# Computed lattice parameter c, band gap and volume per atom for crystals of space group R3m that contain iodine

The table below lists the lattice parameter c, band gap and volume per atom of 6 crystals of space group R3m that contain iodine, calculated with r2SCAN+D4 in the unnamed plane-wave code.

| crystal | c (Å) | band gap (eV) | volume per atom (Å³) |
|---|---|---|---|
| Hg2AsI | 23.094 | 0.000 | 33.908 |
| RbLiIBr | 23.264 | 4.191 | 33.414 |
| AgBiSbI | 23.661 | 0.287 | 31.452 |
| AgBiAsI | 22.797 | 0.327 | 28.380 |
| AgBiPI | 22.328 | 0.319 | 26.842 |
| Rb2IBrO6 | 15.894 | 3.747 | 18.124 |

As a general tendency, rather than a rule, the crystals with a larger volume per atom are also those with a larger lattice parameter c. The tendency does not hold for Hg2AsI and AgBiSbI. The volume per atom is 33.908 Å³ for Hg2AsI and 31.452 Å³ for AgBiSbI, but the lattice parameter c of Hg2AsI, 23.094 Å, is smaller than the 23.661 Å of AgBiSbI. As one element is replaced by its heavier group neighbours (AgBiPI 22.328 Å, AgBiAsI 22.797 Å, AgBiSbI 23.661 Å), the lattice parameter c grows steadily. The largest lattice parameter c in the table belongs to AgBiSbI, at 23.661 Å, while the smallest is that of Rb2IBrO6, at 15.894 Å.